Computed density and volume per atom of selected crystals of two elements

The following entries cover 8 crystals of two elements. Their density and volume per atom are calculated values, obtained with r2SCAN in VASP. The column of mean atomic mass is fixed by the formula of each crystal and is not a computed result.

| crystal | structure | mean atomic mass (u) | density (g/cm³) | volume per atom (Å³) |
|---|---|---|---|---|
| TiTe2 | rutile | 101.02 | 5.9 | 28.64 |
| MnSi | rock salt | 41.51 | 4.6 | 15.02 |
| AlP | zinc blende | 28.98 | 2.4 | 20.48 |
| GdMn | CsCl type | 106.09 | 7.3 | 24.06 |
| NaIn | Fd-3m | 68.91 | 4.7 | 24.52 |
| SiO2 | rutile | 20.03 | 4.3 | 7.79 |
| ZnSe | R3m | 72.18 | 5.3 | 22.77 |
| MoGe | rock salt | 84.29 | 8.4 | 16.75 |

The volume per atom is largest for TiTe2 and smallest for SiO2, the two values being 28.64 Å³ and 7.79 Å³. As a rule, though not without exceptions, the crystals whose volume per atom is larger also have the higher mean atomic mass. The tendency does not hold for NaIn and MoGe. With a volume per atom of 24.52 Å³, NaIn exceeds MoGe (16.75 Å³), while its mean atomic mass of 68.91 u is lower than the 84.29 u of MoGe.